The table lists maximum gap near the Fermi level and outward shift of the neighbours for 12 point defects in crystals that contain magnesium, calculated with PBE in VASP.

```
crystal      crystal structure                                                       defect  max. gap near the Fermi level (eV)  mean outward shift of neighbours (Å)
Mg3CdS4                  Pm-3m                   S vacancy (next to 6 Mg), cell of 31 atoms                                 0.3                                  0.00
MgCd5Se3S3                P3m1            Se-on-Cd antisite (site 4 of 5), cell of 36 atoms                                 0.4                                  0.03
MgZnSe2                   R-3m                          Mg-on-Zn antisite, cell of 28 atoms                                 0.5                                  0.04
Mg2Zn2HgTe5                R3m                   Te vacancy (site 4 of 5), cell of 29 atoms                                 0.8                                  0.03
MgNiO2                    R-3m                                 Ni vacancy, cell of 27 atoms                                 0.8                                  0.14
Mg2Zn3O5                   R3m                    O vacancy (site 2 of 5), cell of 29 atoms                                 0.9                                 -0.06
MgZnTe2                 Pmn2_1  Zn-on-Te antisite (next to 3 Mg and 1 Zn), cell of 32 atoms                                 0.9                                  0.19
MgGa4CdO8                F-43m          O vacancy (next to 1 Cd and 3 Ga), cell of 27 atoms                                 0.9                                 -0.12
MgZn2O3                   P3m1            Zn-on-Mg antisite (site 2 of 2), cell of 36 atoms                                 1.1                                  0.02
MgZn3O4                    R3m            Mg-on-Zn antisite (site 1 of 3), cell of 32 atoms                                 1.2                                 -0.02
Sr2MgMoO6                 I4/m                          Sr-on-Mg antisite, cell of 40 atoms                                 2.2                                  0.17
RbMgF3        cubic perovskite                                 Mg vacancy, cell of 34 atoms                                 7.2                                  0.26
```

The outward shift of the neighbours ranges from -0.12 Å for the O vacancy in MgGa4CdO8 to 0.26 Å for the Mg vacancy in RbMgF3. Knowing the maximum gap near the Fermi level of a crystal here says little about its outward shift of the neighbours.